Using MACE 0.3.16 with MACE-MPA-0, I obtained the volume per atom and formation energy of 6 crystals that contain hafnium, listed in the table below. Unlike the other columns, the mean atomic mass was not calculated but obtained from the formula.

```
crystal,structure,volume per atom (Å³),mean atomic mass (u),formation energy (eV/atom)
Zr3HfO8,I-42m,11.7,48,-3.537
LiLaHfTiO6,F-43m,12.7,47,-3.209
Hf2N,CdI2 type,15.6,124,-1.294
Zr2HfPb3S9,P3m1,26.1,85,-1.015
HfVC,Pnma,13.8,80,-0.468
Hf3Ti,P4/mmm,21.0,146,0.083
```

Crystals with a higher mean atomic mass tend to have a larger volume per atom as well, although the trend is not without exceptions. This does not hold for Zr3HfO8 and LiLaHfTiO6. Although the mean atomic mass of Zr3HfO8 is higher (48 u compared with 47 u), its volume per atom of 11.7 Å³ is smaller than the 12.7 Å³ of LiLaHfTiO6.